### A table of hydrogen-doped crystals with their change in volume per atom, maximum gap near the Fermi level, distance to the site's neighbours and maximum atomic spin moment

Here are 10 hydrogen-doped crystals. For each one the table gives the change in volume per atom, maximum gap near the Fermi level, distance to the site's neighbours and maximum atomic spin moment. These are calculated values, from r2SCAN runs in the unnamed plane-wave code.

| crystal | crystal structure | defect | change in volume (%) | max. gap near the Fermi level (eV) | mean distance to neighbours (Å) | max. spin moment of an atom (μB) |
|---|---|---|---|---|---|---|
| Si2N2O | Cmc2_1 | H-doped, cell of 60 atoms | 0.780 | 3.1 | 1.716 | 0.11 |
| Y2Si2O7 | P2_1/m | H-doped, cell of 44 atoms | -0.302 | 3.5 | 1.751 | 0.09 |
| SrSiO3 | cubic perovskite | H-doped, cell of 40 atoms | 1.656 | 2.5 | 1.953 | 0.16 |
| GeO2 | P4_12_12 | H-doped, cell of 24 atoms | 3.361 | 2.0 | 1.988 | 0.14 |
| MgAl2O4 | Cmcm | H-doped, cell of 70 atoms | 0.648 | 4.4 | 2.006 | 0.10 |
| CaSeO4 | I4_1/a | H-doped, cell of 24 atoms | 1.057 | 1.6 | 2.073 | 0.43 |
| La4Zr3HfO14 | R-3m | H-doped, cell of 44 atoms | -0.333 | 3.2 | 2.165 | 0.09 |
| Nb2O5 | C2/c | H-doped, cell of 28 atoms | 0.637 | 2.7 | 2.185 | 0.30 |
| Y2O3 | Ia-3 | H-doped, cell of 40 atoms | 0.238 | 3.6 | 2.361 | 0.06 |
| ThO2 | fluorite | H-doped, cell of 24 atoms | 0.033 | 4.5 | 2.453 | 0.05 |

The largest maximum gap near the Fermi level belongs to H-doped ThO2, with 4.5 eV. The smallest maximum gap near the Fermi level belongs to H-doped CaSeO4, with 1.6 eV. Compare the maximum gap near the Fermi level with the maximum atomic spin moment. In most cases the crystal whose maximum gap near the Fermi level is larger has the smaller maximum atomic spin moment. H-doped Nb2O5 is an exception. Its maximum gap near the Fermi level is larger than that of H-doped GeO2 (2.7 eV against 2.0 eV). Yet its maximum atomic spin moment is larger: 0.30 μB against 0.14 μB.